## Mean nearest-neighbour distances of crystals of space group Aem2

We calculated the mean nearest-neighbour distances of 14 crystals of space group Aem2 with PBEsol, using VASP. The results are listed below. The column for mean atomic mass comes from the formula, not from the calculations.

```
crystal       mean atomic mass (u)  mean nearest-neighbour distance (Å)
MgAg2SiTe4                    97.3                                2.630
CaCu2GeTe4                    93.8                                2.615
Zn2AlCuTe4                    91.5                                2.568
ZnCd2HgSe2S2                  89.1                                2.470
GaAuTeS                      106.6                                2.433
GaAgTeS                       84.3                                2.432
CuAgHgGeSe4                   95.1                                2.427
CuAg2AsSe4                    83.8                                2.411
GaInP2                        61.6                                2.401
GaCuTeS                       73.2                                2.372
Ag2GePbS4                     78.0                                2.353
Mg2AlAgS4                     39.0                                2.326
GaCd2AuO4                     69.4                                1.993
Mg2SiSnN4                     31.4                                1.864
```

MgAg2SiTe4 has the largest mean nearest-neighbour distance in the table, 2.630 Å, and Mg2SiSnN4 has the smallest mean nearest-neighbour distance, 1.864 Å. The mean nearest-neighbour distance and the mean atomic mass tend to rise together: a larger mean nearest-neighbour distance usually comes with a higher mean atomic mass.

The tendency does not hold for CaCu2GeTe4 and GaAuTeS. Although CaCu2GeTe4 has a larger mean nearest-neighbour distance (2.615 Å against 2.433 Å), its mean atomic mass of 93.8 u is lower than the 106.6 u of GaAuTeS. Down the group, the mean nearest-neighbour distance rises without a break: GaCuTeS 2.372 Å, GaAgTeS 2.432 Å, GaAuTeS 2.433 Å.

Whether all of these crystals can be made is not shown by such calculations. Some exist only on paper.